**Calculated lattice parameter c, minimum optical phonon frequency and lattice parameter b of crystals of space group P2/m**

These are calculated values, not measured ones: lattice parameter c, minimum optical phonon frequency and lattice parameter b for 10 crystals of space group P2/m, computed with r2SCAN using VASP.

| crystal | c (Å) | min. optical phonon at Γ (cm⁻¹) | b (Å) |
|---|---|---|---|
| PtSnO4 | 4.68 | 66 | 3.2056 |
| ScAlIn2N4 | 5.49 | 125 | 3.1802 |
| TiTaNb2C4 | 5.45 | 118 | 3.1406 |
| YScAl2N4 | 5.41 | 118 | 3.1230 |
| Y2ScInN4 | 5.85 | 107 | 3.3661 |
| ScAl2InN4 | 5.33 | 156 | 3.0618 |
| Y2AlInN4 | 5.74 | −90 | 3.3375 |
| YScIn2N4 | 5.79 | 112 | 3.3464 |
| Y2ScGaN4 | 5.80 | −102 | 3.2727 |
| Y2ScAlN4 | 5.69 | −61 | 3.2590 |

There is a tendency for the lattice parameter b to be smaller where the minimum optical phonon frequency is higher. Y2ScInN4 and Y2ScGaN4 go against this: the minimum optical phonon frequency of Y2ScInN4 is higher (107 cm⁻¹ against −102 cm⁻¹), yet its lattice parameter b is larger (3.3661 Å against 3.2727 Å). YScIn2N4 and Y2ScAlN4 are another exception: YScIn2N4 has the higher minimum optical phonon frequency (112 cm⁻¹ against −61 cm⁻¹), yet its lattice parameter b is larger, at 3.3464 Å compared with 3.2590 Å for Y2ScAlN4. Y2ScGaN4 sits at the low end with a minimum optical phonon frequency of −102 cm⁻¹, and ScAl2InN4 at the high end with 156 cm⁻¹. For the 6 crystals that contain yttrium, the mean minimum optical phonon frequency comes to 14 cm⁻¹, compared with 116 cm⁻¹ for all other entries. Read the negative values in the phonon table as imaginary frequencies. An imaginary frequency tells you the structure is not stable in this form.